Crystals that contain antimony: band gaps

The table lists the band gaps of 8 crystals that contain antimony, calculated with rVV10 in Quantum ESPRESSO. These calculations used structures relaxed in advance with PBE+D3(BJ). Values of the mean atomic mass were not calculated but follow from the composition stated in the formula.

```
crystal            band gap (eV)  mean atomic mass (u)
InSbS3 (C2/m)               0.95                 66.55
Sb2S3 (C2/m)                0.74                 67.94
BiSbS3 (C2/m)               0.48                 85.38
BiSbSe3 (R3m)               0.00                113.53
GaSbTe3 (R3m)               0.00                114.86
BiSb3Te3Se3 (R3m)           0.18                119.40
BiSbTeSe2 (R-3m)            0.26                123.26
InSbTe3 (R3m)               0.00                123.88
```

A larger band gap tends to accompany a lower mean atomic mass, though not in every case. BiSbTeSe2 and BiSbSe3 are one exception. BiSbTeSe2 has the larger band gap of the two, 0.26 eV compared with 0.00 eV, while its mean atomic mass, 123.26 u, is higher than that of BiSbSe3, 113.53 u. Averaged over the 3 crystals that contain sulfur, the band gap is 0.72 eV. Over the other crystals it is 0.09 eV.